Films with (100) faces: electron affinity, minimum direct gap, surface energy and ionisation energy

For 13 films with (100) faces, the electron affinity, minimum direct gap, surface energy and ionisation energy were calculated with PBEsol using VASP 6.6.1, and the results are given below.

```
crystal,crystal structure,film,electron affinity (eV),minimum direct gap (eV),surface energy (J/m²),ionisation energy (eV)
ScTaO4(100),Cmmm,10.0 Å,6.1,0.4,2.25,6.33
Al5AsP4(100),I-4,4.4 Å,5.0,0.4,1.24,5.18
Al5As2P3(100),Imm2,5.9 Å,5.2,0.5,0.97,5.46
Te5Se(100),C2,17.6 Å,4.5,0.6,0.52,4.95
ZnNiAs2Te2(100),Pmn2_1,4.3 Å,4.3,0.7,0.37,4.93
Be2Cd3TeS4(100),I-4m2,7.7 Å,3.8,0.7,0.32,4.44
Al4GaP5(100),I-4,4.3 Å,5.1,0.7,1.23,5.78
Zn2AgBO4(100),I-42m,7.1 Å,5.8,0.8,1.47,6.54
GaIn4As4P(100),I-4m2,8.4 Å,4.1,0.9,0.58,4.93
SiGeO4(100),Pmn2_1,7.0 Å,5.9,1.0,2.51,6.95
TiGeO4(100),I-4m2,7.4 Å,4.3,3.2,0.81,7.37
K2HBrO(100),P2_1/m,19.0 Å,1.1,3.4,0.19,4.47
NbGaO4(100),C2/m,17.9 Å,4.4,3.5,1.28,7.73
```

At the upper end of the range of surface energy lies SiGeO4(100) with 2.51 J/m². At the lower end lies K2HBrO(100) with 0.19 J/m². The electron affinity and the surface energy largely increase together: the higher the surface energy, the larger the electron affinity in most cases. An exception to this tendency is NbGaO4(100): its surface energy is higher than that of Al5As2P3(100) (1.28 J/m² against 0.97 J/m²), yet its electron affinity is smaller (4.4 eV against 5.2 eV). A further exception is found for TiGeO4(100) and Te5Se(100): the surface energy of TiGeO4(100) is higher (0.81 J/m² against 0.52 J/m²), yet its electron affinity is smaller (4.3 eV against 4.5 eV). When the table is divided into the 3 crystals that contain tellurium and the rest, mean values of the surface energy of 0.40 J/m² and 1.25 J/m² are found.